This table covers 8 crystals of space group P2_1/c. Its columns give the net spin moment per atom and volume per atom. The numbers come from PBE+U calculations run in VASP. The mean atomic mass was not computed by the program. It is simply worked out from the formula. Not every crystal here has been made. Some exist only on paper, and calculations of this kind cannot tell us which ones can be.

```json
[
  {"crystal": "Fe2CoBiO6", "net moment per atom (μB)": 0.000, "volume per atom (Å³)": 12.16, "mean atomic mass (u)": 47.56},
  {"crystal": "CoTeO3F", "net moment per atom (μB)": 0.000, "volume per atom (Å³)": 13.27, "mean atomic mass (u)": 42.25},
  {"crystal": "K6Mn2O7", "net moment per atom (μB)": 0.000, "volume per atom (Å³)": 19.09, "mean atomic mass (u)": 30.43},
  {"crystal": "FePO4", "net moment per atom (μB)": 0.000, "volume per atom (Å³)": 14.41, "mean atomic mass (u)": 25.14},
  {"crystal": "Na3CrB2O6", "net moment per atom (μB)": 0.250, "volume per atom (Å³)": 11.17, "mean atomic mass (u)": 19.88},
  {"crystal": "Mg2MnMoO6", "net moment per atom (μB)": 0.500, "volume per atom (Å³)": 10.93, "mean atomic mass (u)": 29.55},
  {"crystal": "Mn3FeF10", "net moment per atom (μB)": 1.357, "volume per atom (Å³)": 13.89, "mean atomic mass (u)": 29.33},
  {"crystal": "Gd2Re3Si2Ge2", "net moment per atom (μB)": 1.557, "volume per atom (Å³)": 17.17, "mean atomic mass (u)": 119.40}
]
```

The net spin moment per atom does not rise or fall in any clear way with the volume per atom. For these crystals, the two seem unrelated.